Point defects in crystals that contain zinc: maximum shift of a host atom, defect formation energy and outward shift of the neighbours

We list below the maximum shift of a host atom, defect formation energy and outward shift of the neighbours of 9 point defects in crystals that contain zinc. None of these numbers is measured: all come from PET-MAD-S 1.6 calculations run in UPET.

| crystal | crystal structure | defect | max. shift of a host atom (Å) | defect formation energy (eV) | mean outward shift of neighbours (Å) |
|---|---|---|---|---|---|
| ZnCdTe2 | R3m | Te vacancy (next to 3 Cd and 1 Zn), cell of 27 atoms | 0.798 | 2.31 | -0.41 |
| La2MgZn3Al4 | P-4m2 | Al vacancy (site 3 of 3), cell of 29 atoms | 0.464 | 0.68 | -0.14 |
| ZnCd2TeSe2 | P3m1 | Se vacancy (next to 3 Cd and 1 Zn), cell of 23 atoms | 1.066 | 3.31 | -0.11 |
| HfZn2 | cubic Laves | Hf vacancy, cell of 23 atoms | 0.176 | 2.09 | -0.01 |
| KLaZnH6 | P3m1 | K vacancy, cell of 53 atoms | 0.113 | 1.55 | 0.00 |
| Zn6SeS5 | Cm | Se-on-S antisite (site 2 of 5), cell of 24 atoms | 0.083 | 0.35 | 0.07 |
| CaHfZnIr | F-43m | Zn-on-Hf antisite, cell of 32 atoms | 0.128 | 0.61 | 0.07 |
| Zn3CdSeS3 | P3m1 | Se-on-S antisite (next to 3 Cd and 1 Zn), +3% biaxial strain in the (0001) plane, cell of 32 atoms | 0.085 | 0.33 | 0.08 |
| Hf3ZnN | Cmcm | Hf vacancy (14-fold site), cell of 29 atoms | 0.218 | 3.18 | 0.08 |

The defect formation energy is highest for the Se vacancy in ZnCd2TeSe2, at 3.31 eV, and lowest for the Se-on-S antisite in Zn3CdSeS3, at 0.33 eV. In most of the table, the defect formation energy grows with the maximum shift of a host atom, so that a larger maximum shift of a host atom tends to come with a higher defect formation energy. The Al vacancy in La2MgZn3Al4 and the Hf vacancy in HfZn2 go against the tendency. Although the maximum shift of a host atom of the Al vacancy in La2MgZn3Al4 is larger (0.464 Å versus 0.176 Å), its defect formation energy is lower than that of the Hf vacancy in HfZn2 (0.68 eV versus 2.09 eV). All defects here are neutral. Their energies are given for atoms exchanged with the pure elements.